Table: minimum direct gap and ionisation energy for sheets that contain selenium

Here we have 8 sheets that contain selenium. For each one the table gives the minimum direct gap and ionisation energy. These are calculated values, from MS2 runs in GPAW 26.7.0. The structures used here were not relaxed with the same method. They had been relaxed with rev-vdW-DF2 first.

| crystal | form | minimum direct gap (eV) | ionisation energy (eV) |
|---|---|---|---|
| Sn2TeSe | single layer | 0.5 | 4.051 |
| Ge2TeSe | single layer | 0.7 | 4.345 |
| Pb2TeSe | single layer | 1.0 | 4.424 |
| SnSe | 3 layers | 1.0 | 4.465 |
| GeSnSe2 | single layer | 1.2 | 4.824 |
| MoSe2 | single layer | 1.5 | 5.464 |
| Ge2SeS | single layer | 1.6 | 4.751 |
| WSe2 | 2 layers | 1.6 | 5.180 |

There is a trend here. As the minimum direct gap goes up, the ionisation energy tends to go up too. Expect some exceptions. Not every pair follows the trend. For Ge2SeS the minimum direct gap is 1.6 eV and the ionisation energy is 4.751 eV. For MoSe2 they are 1.5 eV and 5.464 eV. So Ge2SeS has the larger minimum direct gap, but its ionisation energy is lower. Which crystal has the highest ionisation energy? It is MoSe2, at 5.464 eV. The lowest belongs to Sn2TeSe, at 4.051 eV.